# Densities of crystals of three elements

Calculations with PBE, run in the unnamed plane-wave code, provide the densities of the 12 crystals of three elements in the table below. We take the mean atomic mass from the chemical formula. No calculation is needed for it.

```
crystal,density (g/cm³),mean atomic mass (u)
TaPd2Ge3 (P6/mmm),6.2,101.95
Ge2SnTe3 (I4/mmm),6.1,107.80
Zn2CdTe3 (R-3m),5.8,104.33
YTiTe3 (cubic perovskite),5.6,103.91
YSb5Se2 (P-62m),5.6,106.96
AlGa3N2 (P3m1),5.2,44.03
AlGa5As6 (P3m1),4.8,68.76
Ca3ZrN3 (R3m),3.7,36.21
KHfO2 (Cmcm),3.6,62.40
Y3NbN4 (P6mm),3.2,51.96
KBe4I (P6/mmm),2.8,33.67
CaLi2Sc2 (P4/mmm),1.9,28.77
```

The density ranges from 1.9 g/cm³ for CaLi2Sc2 to 6.2 g/cm³ for TaPd2Ge3. The mean atomic mass and the density tend to rise together: a higher mean atomic mass usually comes with a higher density. The tendency does not hold for YSb5Se2 and TaPd2Ge3. Although YSb5Se2 has a higher mean atomic mass (106.96 u against 101.95 u), its density is lower than that of TaPd2Ge3 (5.6 g/cm³ against 6.2 g/cm³). Why is YSb5Se2 less dense than TaPd2Ge3 even though its atoms are heavier? Its atoms take up more room, 31.6 Å³ per atom against 27.5 Å³, and this explains the result. On average, the density is 5.8 g/cm³ for the 3 crystals that contain tellurium and 4.1 g/cm³ for the rest. Volumes from PBE usually come out slightly larger than measured ones, which makes the densities slightly too low.